This table covers 8 crystals of space group R3m that contain phosphorus. Their band gaps were calculated in VASP at the HSE06+D3(BJ) level. Geometries were relaxed with PBE before the runs reported here. The mean atomic mass column is taken from the formulas rather than computed.

```
crystal     mean atomic mass (u)  band gap (eV)
Al2AsP                        40            2.1
Al4AsP3                       34            2.0
Ga5As2P3                      59            1.7
Al2In2AsP3                    56            1.5
AlInAsP                       62            1.4
Al2SbP                        52            1.0
Ga2In2AsP3                    67            0.8
In5As2P3                      82            0.6
```

Of all entries, Al2AsP has the largest band gap, at 2.1 eV, and In5As2P3 the smallest, at 0.6 eV. Crystals with a higher mean atomic mass tend to have a smaller band gap. Ga5As2P3 runs against this trend: its mean atomic mass is higher than that of Al2SbP (59 u against 52 u), yet its band gap, at 1.7 eV, is larger than the 1.0 eV of Al2SbP. The 4 crystals that contain indium have a mean band gap of 1.1 eV, the others 1.7 eV.